# Results for point defects in crystals that contain carbon: change in volume per atom and density of states near the Fermi level

This table collects 15 point defects in crystals that contain carbon. Their change in volume per atom and density of states near the Fermi level were calculated with CP2K 2026.2 at the LDA level.

| crystal | crystal structure | defect | change in volume (%) | DOS within 0.4 eV of the Fermi level (states/eV per atom) |
|---|---|---|---|---|
| BAsC2 | Pmm2 | 25% O, +1% biaxial strain in the (100) plane | 11.365 | 0.00 |
| Si8GeC7 | Pm | 7.14% B | 1.371 | 0.04 |
| B13C2 | R-3m | 7.69% N | −4.393 | 0.07 |
| Si3C | R-3m | S-doped, cell of 32 atoms | 5.851 | 0.12 |
| Si3GeC2 | I-4m2 | P-doped, cell of 30 atoms | −0.295 | 0.14 |
| Zr2Al4C5 | R-3m | 8.33% Sn | 1.560 | 0.14 |
| Si2GeC | P3m1 | 25% B | 2.085 | 0.16 |
| Si5C | P-6m2 | 10% B | −8.063 | 0.16 |
| Si6SnC | P-42m | B-doped, cell of 32 atoms | −2.762 | 0.21 |
| YCI | C2/m | 12.5% Sc | −1.322 | 0.25 |
| VSiC2 | P3m1 | 25% Bi | 13.154 | 0.27 |
| Ti2CN | P4/mmm | 25% O | 0.185 | 0.32 |
| V2AlC | P6_3/mmc | 12.5% Zn | −0.065 | 0.53 |
| Cr2AlC | P6_3/mmc | 25% Ni | −0.215 | 0.62 |
| Sc2C | CdI2 type | B-doped, cell of 27 atoms | 1.404 | 0.85 |

Among the crystals in the table, VSiC2 with 25% Bi has the largest change in volume per atom at 13.154 %, and Si5C with 10% B has the smallest at −8.063 %. Knowing the change in volume per atom of a crystal here tells you little about its density of states near the Fermi level.